For 8 crystals of space group R-3, the table gives the effective electron mass and band gap as calculated with PBEsol in VASP 6.6.1.

| crystal | electron mass (mₑ) | band gap (eV) |
|---|---|---|
| In6MoO12 | 0.26 | 2.07 |
| Hf2ZnHgO6 | 0.39 | 1.88 |
| RbSn2As3O12 | 0.42 | 2.56 |
| LiTa2AgO6 | 0.52 | 1.85 |
| RbSn2P3O12 | 0.53 | 3.64 |
| AlInF6 | 0.59 | 5.20 |
| La4Al3GaO12 | 1.03 | 4.13 |
| RbSn2N3O12 | 1.22 | 2.58 |

At the extremes of effective electron mass stand RbSn2N3O12 with 1.22 mₑ and In6MoO12 with 0.26 mₑ. Crystals with a larger band gap tend to have a larger effective electron mass as well. An exception is In6MoO12: its band gap is larger than that of LiTa2AgO6 (2.07 eV against 1.85 eV), yet its effective electron mass is smaller (0.26 mₑ against 0.52 mₑ). Along the series RbSn2N3O12 1.22 mₑ, RbSn2P3O12 0.53 mₑ, RbSn2As3O12 0.42 mₑ, in which one element moves down its group, the effective electron mass falls at every step.